The table that follows gathers 11 lead-doped crystals together with their distance to the site's neighbours and change in volume per atom. The values are not measured but calculated, with SevenNet-l3i5 as implemented in SevenNet 0.13.0.

```
crystal	crystal structure	defect	mean distance to neighbours (Å)	change in volume (%)
GaInP2	Pmn2_1	Pb-doped, −2.25% biaxial strain in the (001) plane, cell of 32 atoms	2.6433	1.569
Li2TaNbO6	R3	Pb-doped, cell of 40 atoms	2.5307	5.651
Sr2SnS4	Ama2	Pb-doped, cell of 28 atoms	2.5365	0.455
In2O3	R-3c	Pb-doped, cell of 30 atoms	2.3543	1.858
AlInTe3	R-3	Pb-doped, cell of 30 atoms	3.1689	2.804
AlBiO3	R3c	Pb-doped, cell of 40 atoms	2.1785	6.209
Al4As3P	Pmm2	Pb-doped, cell of 32 atoms	2.7464	2.502
GaIn2P3	P3m1	Pb-doped, cell of 24 atoms	2.6596	1.371
LuAgO2	R-3m	Pb-doped, cell of 28 atoms	2.4031	1.384
RbScO2	P6_3/mmc	Pb-doped, −4.5% biaxial strain in the (0001) plane, cell of 32 atoms	2.3061	0.939
InBi	P4/nmm	Pb-doped, cell of 32 atoms	3.3961	0.579
```

No crystal in the table exceeds Pb-doped InBi in distance to the site's neighbours (3.3961 Å), and none falls below Pb-doped AlBiO3 (2.1785 Å). I have looked for a pattern linking change in volume per atom and distance to the site's neighbours in these data and found none that is clear. The mean distance to the site's neighbours is 2.3545 Å for the 5 crystals that contain oxygen and 2.8585 Å for all the others.